Crystals of space group Pmn2_1: density and lattice parameter a

The density and lattice parameter a of 7 crystals of space group Pmn2_1 were obtained from GFN1-xTB calculations run in tblite 0.8.0, and the results are tabulated here.

```
crystal,density (g/cm³),a (Å)
W2Se3S,9.61,3.26
In2AsP,5.11,4.25
GaAlAs2,4.49,4.00
Si2Ge3Sn,4.43,4.14
Ga2AsP,4.39,4.03
Si3Sn,3.49,4.04
Al2AsP,3.09,3.93
```

The largest lattice parameter a in the table, 4.25 Å, was found for In2AsP. The smallest, 3.26 Å, was found for W2Se3S. The lattice parameter a and the density appeared unrelated across the table. The lattice parameter a increased at every step down the group in the series Al2AsP 3.93 Å, Ga2AsP 4.03 Å, In2AsP 4.25 Å.